### Work function, mean nearest-neighbour distance and surface energy computed for films that contain indium

The table lists the work function, mean nearest-neighbour distance and surface energy of 7 films that contain indium. All values were calculated with PBE in CP2K.

| crystal | crystal structure | film | work function (eV) | mean nearest-neighbour distance (Å) | surface energy (J/m²) |
|---|---|---|---|---|---|
| Ti2InC(11-20) | P6_3/mmc | 6.2 Å | 3.4 | 2.2697 | 2.142 |
| ScInN2(11-20) | R-3m | 4.9 Å | 4.0 | 2.2089 | 2.082 |
| InAlN2(11-20) | R-3m | 9.2 Å | 4.7 | 2.0006 | 1.587 |
| InAgO2(10-10) | R-3m | 4.8 Å | 5.6 | 2.0836 | 1.367 |
| InN(110) | rock salt | 6.6 Å | 4.6 | 2.2431 | 1.320 |
| Lu2InPd2(100) | P4/mbm | 7.5 Å | 3.2 | 2.8350 | 1.293 |
| InTe(001) | rock salt | 9.4 Å | 4.4 | 3.1160 | 0.216 |

At 3.1160 Å, the mean nearest-neighbour distance of InTe(001) is the largest in the set. At 2.0006 Å, that of InAlN2(11-20) is the smallest. Where the work function is larger, the mean nearest-neighbour distance is usually smaller. A counterexample is found in InTe(001) and Ti2InC(11-20). With 4.4 eV against 3.4 eV, InTe(001) has the larger work function. With 3.1160 Å against 2.2697 Å, its mean nearest-neighbour distance is still larger than that of Ti2InC(11-20).